The following table holds maximum shift of a host atom and outward shift of the neighbours of 16 point defects in crystals that contain tin, as computed with MACE-MPA-0 in MACE.

| crystal | crystal structure | defect | max. shift of a host atom (Å) | mean outward shift of neighbours (Å) |
|---|---|---|---|---|
| Si5SnC6 | P3m1 | Si vacancy (site 2 of 5), cell of 47 atoms | 0.257 | 0.203 |
| HfGe2SnO8 | I-4 | Sn-on-Ge antisite (site 1 of 2), cell of 24 atoms | 0.209 | 0.175 |
| SiGeSn2 | R3m | Sn-on-Si antisite, cell of 28 atoms | 0.174 | 0.167 |
| Si5Ge6Sn | Cm | Sn-on-Ge antisite (site 5 of 6), cell of 36 atoms | 0.147 | 0.138 |
| Ba3Sn2PbO9 | P-3m1 | Sn vacancy, cell of 29 atoms | 0.196 | 0.136 |
| SiGe2Sn | P3m1 | Sn-on-Ge antisite (site 1 of 6), cell of 36 atoms | 0.126 | 0.124 |
| FeRu2Sn | Heusler | Sn-on-Ru antisite, cell of 32 atoms | 0.152 | 0.100 |
| SiSn3O8 | C2/m | Sn vacancy (site 2 of 2), cell of 35 atoms | 0.212 | 0.100 |
| Na2CoSnO4 | C2/m | O vacancy (next to 2 Co, 3 Na and 1 Sn), cell of 31 atoms | 0.175 | 0.082 |
| Zn2GeSnO6 | R3 | Zn-on-Sn antisite, cell of 40 atoms | 0.281 | 0.039 |
| SnSeS | – | Se-on-Sn antisite, sheet, cell of 36 atoms | 0.103 | -0.022 |
| Zr3Hf4Sn | Pmm2 | Zr vacancy (site 1 of 3), cell of 31 atoms | 0.100 | -0.023 |
| TaSnS2 | P6_3/mmc | S vacancy, cell of 31 atoms | 0.062 | -0.031 |
| SnBiSbS4 | – | S vacancy (next to 3 Bi), sheet, cell of 27 atoms | 0.334 | -0.033 |
| Si2Ge3SnN8 | Pm | N vacancy (site 2 of 8), cell of 27 atoms | 0.390 | -0.134 |
| Si4SnC5 | I-4 | C-on-Si antisite, cell of 30 atoms | 0.242 | -0.225 |

For this set, knowing the outward shift of the neighbours tells us little about the maximum shift of a host atom. The N vacancy in Si2Ge3SnN8 has the largest maximum shift of a host atom in the table, at 0.390 Å, and the S vacancy in TaSnS2 the smallest, at 0.062 Å.